# Point defects in crystals that contain zirconium: maximum shift of a host atom and maximum gap near the Fermi level

Using Quantum ESPRESSO at the PBEsol level, the maximum shift of a host atom and maximum gap near the Fermi level were obtained for 7 point defects in crystals that contain zirconium. They are listed below.

```
crystal,crystal structure,defect,max. shift of a host atom (Å),max. gap near the Fermi level (eV)
ZrHfSi2O8,I-4m2,"O interstitial, cell of 37 atoms",0.73,3.79
ZrTi3O8,C222,"Ti vacancy (site 2 of 2), cell of 35 atoms",0.59,2.13
ZrHfO4,Pc,"H interstitial, cell of 25 atoms",0.25,3.83
ZrHfSiGeO8,I-4m2,"O vacancy (next to 1 Si), cell of 35 atoms",0.24,2.39
Zr3HfO8,Pmm2,"Zr interstitial, cell of 25 atoms",0.23,1.61
ZrHf3O8,Amm2,"Hf interstitial, cell of 25 atoms",0.22,2.03
ZrCdN2,R-3m,"Cd-on-Zr antisite, cell of 28 atoms",0.16,1.83
```

The maximum shift of a host atom and the maximum gap near the Fermi level tend to rise together. The tendency does not hold for the O interstitial in ZrHfSi2O8 and the H interstitial in ZrHfO4. Although the O interstitial in ZrHfSi2O8 has the larger maximum shift of a host atom of the two (0.73 Å, 0.25 Å), its maximum gap near the Fermi level of 3.79 eV is smaller than the 3.83 eV of the H interstitial in ZrHfO4. The maximum gap near the Fermi level ranges from 1.61 eV for the Zr interstitial in Zr3HfO8 to 3.83 eV for the H interstitial in ZrHfO4.